The table holds calculated band gap and effective electron mass of 11 crystals that contain germanium. Method: PBEsol. Program: CP2K 2026.2. The crystal structures were relaxed beforehand with r2SCAN, a different method. Unlike the other values, the mean atomic mass is fixed by the formula.

```
crystal,structure,band gap (eV),electron mass (mₑ),mean atomic mass (u)
Si2GeSnO8,Immm,2.51,0.30,31.29
Hf3Ge3N8,P-6,1.52,0.32,61.82
HfSiGeSnO8,Cmmm,1.85,0.33,43.83
SiGeO4,Cmmm,2.98,0.34,27.45
Si2GeN4,R3m,2.53,0.36,26.40
Rb8SiGeO8,P1,2.39,0.39,50.69
ZrSiGe2O6,Amm2,2.51,0.47,36.06
SiGeO4,P2,4.28,0.50,27.45
ZrHfGe2O8,Cm,3.54,0.52,45.25
GeS2O6,P2_1/c,3.22,0.66,25.86
ZrHfGe2O8,Pm,3.72,0.74,45.25
```

A larger effective electron mass mostly goes with a larger band gap. ZrSiGe2O6 and SiGeO4 (Cmmm) break the trend. The effective electron mass is larger for ZrSiGe2O6 (0.47 mₑ) than for SiGeO4 (Cmmm) (0.34 mₑ). The band gap is smaller for ZrSiGe2O6 (2.51 eV) than for SiGeO4 (Cmmm) (2.98 eV). HfSiGeSnO8 and Si2GeSnO8 form a further exception. HfSiGeSnO8 has the larger effective electron mass (0.33 mₑ, with 0.30 mₑ for Si2GeSnO8). Its band gap is nevertheless smaller (1.85 eV, with 2.51 eV for Si2GeSnO8). With PBEsol, calculated band gaps are usually too small compared with measurement. Some of these crystals exist only on paper. Calculations of this kind cannot tell which ones can be made.